# Computed ionisation energy and band gap in films that contain nitrogen

This table holds the ionisation energy and band gap of 10 films that contain nitrogen. All values were computed in the unnamed code at the HISS level. The crystal structures were relaxed beforehand with HSE06, a different method from the one used for these values.

| crystal | crystal structure | film | ionisation energy (eV) | band gap (eV) |
|---|---|---|---|---|
| ZnCN2(110) | I-42d | 15.5 Å | 7.379 | 5.086 |
| Ba3ZnN2O(110) | P4/mmm | 8.6 Å | 3.025 | 1.728 |
| Ca2PN3(001) | Cmce | 16.8 Å | 5.121 | 3.966 |
| Zn2GaNO2(100) | Cmc2_1 | 4.8 Å | 6.550 | 3.754 |
| GeN2(001) | Pa-3 | 7.0 Å | 5.825 | 2.715 |
| TaZn2N3(100) | Cmc2_1 | 9.7 Å | 6.656 | 4.001 |
| CdSiN2(010) | Pna2_1 | 16.7 Å | 6.611 | 3.367 |
| La2SeNF(110) | C2/m | 11.4 Å | 5.382 | 3.321 |
| Ba2ZnAsN(010) | P2_1/m | 4.1 Å | 2.677 | 1.470 |
| ZrZnN2(11-20) | P3m1 | 4.9 Å | 4.939 | 3.198 |

Sorting by band gap roughly sorts by ionisation energy as well, in the same direction. This does not hold for Ca2PN3(001) against GeN2(001). With 3.966 eV its band gap is larger than the 2.715 eV of GeN2(001), but its ionisation energy is lower: 5.121 eV compared with 5.825 eV. The band gap ranges from 1.470 eV for Ba2ZnAsN(010) up to 5.086 eV for ZnCN2(110).